The table below lists 17 sheets that contain zirconium with their mean nearest-neighbour distance and ionisation energy, all of them calculated with r2SCAN in VASP.

| crystal | mean nearest-neighbour distance (Å) | ionisation energy (eV) |
|---|---|---|
| ZrO2 | 2.115 | 8.2 |
| ZrNCl | 2.344 | 6.9 |
| ZrPt2Se2S4 | 2.435 | 6.2 |
| ZrHfPtS6 | 2.455 | 6.7 |
| ZrSe3 | 2.542 | 5.7 |
| ZrHf3S8 | 2.542 | 6.7 |
| Zr2Hf3S10 | 2.546 | 6.8 |
| ZrS2 | 2.570 | 6.8 |
| ZrHf2Se2S4 | 2.570 | 6.3 |
| Zr3Se2S4 | 2.596 | 6.5 |
| ZrSnSe3S | 2.605 | 6.3 |
| Zr2SnTeSe3S2 | 2.642 | 5.6 |
| Zr2TeSeS2 | 2.647 | 5.6 |
| Zr2TeSe2S | 2.663 | 5.4 |
| Zr2HfSe6 | 2.677 | 6.0 |
| ZrSe2 | 2.698 | 6.0 |
| Zr4Te5Se3 | 2.783 | 5.0 |

If you sort by mean nearest-neighbour distance, the ionisation energies tend to drop as you go, so a larger mean nearest-neighbour distance mostly goes with a lower ionisation energy. The tendency does not hold for every pair. ZrS2 has the larger mean nearest-neighbour distance (2.570 Å against 2.435 Å for ZrPt2Se2S4), yet its ionisation energy of 6.8 eV is higher than that of ZrPt2Se2S4, at 6.2 eV. Of all the crystals here, the ionisation energy is highest for ZrO2 (8.2 eV) and lowest for Zr4Te5Se3 (5.0 eV).